The table below lists the surface energy, ionisation energy and mean nearest-neighbour distance of 9 films that contain silicon. All values were calculated with PBEsol in Quantum ESPRESSO 7.5.

| crystal | crystal structure | film | surface energy (J/m²) | ionisation energy (eV) | mean nearest-neighbour distance (Å) |
|---|---|---|---|---|---|
| SnSiO4(010) | P2_1/c | 4.6 Å | 1.090 | 8.107 | 1.7635 |
| CaMgSi(001) | Pnma | 16.5 Å | 0.956 | 2.612 | 2.7872 |
| MgSiO3(100) | C2/m | 15.5 Å | 1.125 | 6.564 | 1.7742 |
| SiO2(0001) | P3_221 | 9.1 Å | 2.376 | 8.384 | 1.5933 |
| Si4C(11-20) | R3m | 3.5 Å | 0.755 | 5.031 | 2.0404 |
| CdSiN2(11-20) | R3m | 9.4 Å | 0.434 | 5.084 | 1.8185 |
| ZrSiO4(110) | I4_1/amd | 9.4 Å | 1.270 | 7.838 | 1.7194 |
| MgSiN2(11-20) | R3m | 7.7 Å | 1.124 | 4.840 | 1.7709 |
| SiGe2Pb(11-20) | P3m1 | 8.3 Å | 0.599 | 4.545 | 2.4803 |

In most cases, a higher surface energy goes together with a smaller mean nearest-neighbour distance. A comparison of CaMgSi(001) with CdSiN2(11-20) runs against this tendency: CaMgSi(001) has a higher surface energy (0.956 J/m² against 0.434 J/m²), and yet its mean nearest-neighbour distance, 2.7872 Å, is larger than the 1.8185 Å of CdSiN2(11-20). At the two ends of the range in surface energy are SiO2(0001), with 2.376 J/m², and CdSiN2(11-20), with 0.434 J/m². The mean surface energy is 1.465 J/m² for the 4 crystals that contain oxygen and 0.774 J/m² for all other entries.